## Computed electron affinity, minimum direct gap and surface energy for films that contain arsenic

I ran PBE calculations in SIESTA for 12 films that contain arsenic, and the table below gives the electron affinity, minimum direct gap and surface energy that came out of them.

| crystal | crystal structure | film | electron affinity (eV) | minimum direct gap (eV) | surface energy (J/m²) |
|---|---|---|---|---|---|
| Al5As2P3(11-20) | R3m | 5.9 Å | 4.951 | 0.36 | 0.9 |
| BeGeAs2(11-20) | R3m | 7.7 Å | 4.612 | 0.69 | 0.8 |
| LiBeAs(100) | P4/nmm | 9.4 Å | 3.120 | 1.34 | 0.8 |
| BaZn2As2(101) | I4/mmm | 11.7 Å | 3.711 | 0.72 | 0.6 |
| Al2SbAs(100) | P-4m2 | 14.8 Å | 4.174 | 1.07 | 0.6 |
| In2AsP(11-20) | R3m | 6.4 Å | 4.253 | 0.93 | 0.6 |
| AlGa2In2As5(11-20) | R3m | 6.3 Å | 4.522 | 0.68 | 0.6 |
| AlGa2Sb2As(010) | Imm2 | 8.6 Å | 3.706 | 0.85 | 0.5 |
| GaInAsN(11-20) | P3m1 | 7.6 Å | 4.492 | 0.60 | 0.5 |
| AlIn2SbAs2(11-20) | P3m1 | 6.6 Å | 4.351 | 0.58 | 0.5 |
| GaInAs2(11-20) | R3m | 4.2 Å | 3.437 | 1.87 | 0.4 |
| In3AsPN(11-20) | P3m1 | 8.1 Å | 4.297 | 0.69 | 0.4 |

The minimum direct gap ranges from 0.36 eV for Al5As2P3(11-20) up to 1.87 eV for GaInAs2(11-20). The minimum direct gap and the electron affinity broadly run against each other here, so that a larger minimum direct gap usually comes with a smaller electron affinity. BeGeAs2(11-20) and AlIn2SbAs2(11-20) go against the trend. With a minimum direct gap of 0.69 eV, BeGeAs2(11-20) lies above AlIn2SbAs2(11-20) at 0.58 eV, while its electron affinity is larger, at 4.612 eV against 4.351 eV.